For each of 21 scandium vacancies, the maximum shift of a host atom, outward shift of the neighbours and defect formation energy were calculated with r2SCAN using VASP 6.6.1 and are given in the table below.

\begin{tabular}{lrrrrr}
\hline
crystal & crystal structure & defect & max. shift of a host atom (Å) & mean outward shift of neighbours (Å) & defect formation energy (eV) \\
\hline
Y2ScAlN4 & R3m & Sc vacancy, cell of 31 atoms & 0.14 & 0.122 & 9.91 \\
ScAs & rock salt & Sc vacancy, cell of 31 atoms & 0.03 & 0.007 & 5.81 \\
ScAg & CsCl type & Sc vacancy, cell of 31 atoms & 0.10 & 0.093 & 2.09 \\
YSc3B8 & P6/mmm & Sc vacancy, cell of 23 atoms & 0.04 & 0.016 & 5.19 \\
ScInO3 & R3m & Sc vacancy, cell of 34 atoms & 0.11 & 0.069 & 13.95 \\
Sc5Al3N8 & C2/m & Sc vacancy (site 2 of 3), cell of 31 atoms & 0.15 & 0.122 & 9.17 \\
Sc3AlIn2N6 & P4mm & Sc vacancy (site 2 of 3), cell of 47 atoms & 0.23 & 0.150 & 8.90 \\
Sc4InN5 & R-3m & Sc vacancy (site 2 of 2), cell of 29 atoms & 0.17 & 0.160 & 9.90 \\
YSc2AlN4 & C2/m & Sc vacancy, cell of 31 atoms & 0.28 & 0.174 & 9.16 \\
ScN & zinc blende & Sc vacancy, cell of 31 atoms & 0.33 & 0.326 & 6.14 \\
YSc3Al2N6 & P3m1 & Sc vacancy (site 2 of 3), cell of 47 atoms & 0.12 & 0.101 & 9.96 \\
MgSc7 & P-6m2 & Sc vacancy (site 3 of 3), cell of 23 atoms & 0.16 & 0.047 & 1.97 \\
ScAuSi & P-6m2 & Sc vacancy (site 2 of 2), cell of 23 atoms & 0.12 & -0.051 & 2.81 \\
Sc3C2F & P-3m1 & Sc vacancy (6-fold site), cell of 23 atoms & 0.08 & 0.083 & 8.87 \\
MgSc2S4 & spinel & Sc vacancy, cell of 27 atoms & 0.88 & 0.246 & 8.68 \\
ScGaN2 & R-3m & Sc vacancy, cell of 27 atoms & 0.11 & 0.103 & 9.07 \\
Sc2GeTe4 & I-4m2 & Sc vacancy (site 1 of 2), cell of 34 atoms & 0.12 & 0.062 & 4.11 \\
ScZrAgSe4 & Imma & Sc vacancy, cell of 27 atoms & 0.15 & 0.042 & 7.21 \\
Sc4AlN5 & C2/m & Sc vacancy (site 1 of 2), cell of 29 atoms & 0.22 & 0.133 & 9.88 \\
Sc5InN6 & P-3m1 & Sc vacancy (site 1 of 3), cell of 35 atoms & 0.16 & 0.157 & 10.23 \\
ScInN2 & C2/m & Sc vacancy (site 2 of 2), cell of 23 atoms & 0.17 & 0.160 & 9.85 \\
\hline
\end{tabular}

Crystals with a larger maximum shift of a host atom mostly have a larger outward shift of the neighbours as well. The tendency does not hold for the Sc vacancy in MgSc7 and the Sc vacancy in ScGaN2. Although the Sc vacancy in MgSc7 has the larger maximum shift of a host atom, 0.16 Å against 0.11 Å, its outward shift of the neighbours of 0.047 Å is smaller than the 0.103 Å of the Sc vacancy in ScGaN2. The maximum shift of a host atom is largest for the Sc vacancy in MgSc2S4, at 0.88 Å, and smallest for the Sc vacancy in ScAs, at 0.03 Å. The energies given are for neutral defects. Atoms added or removed are exchanged with the pure elements.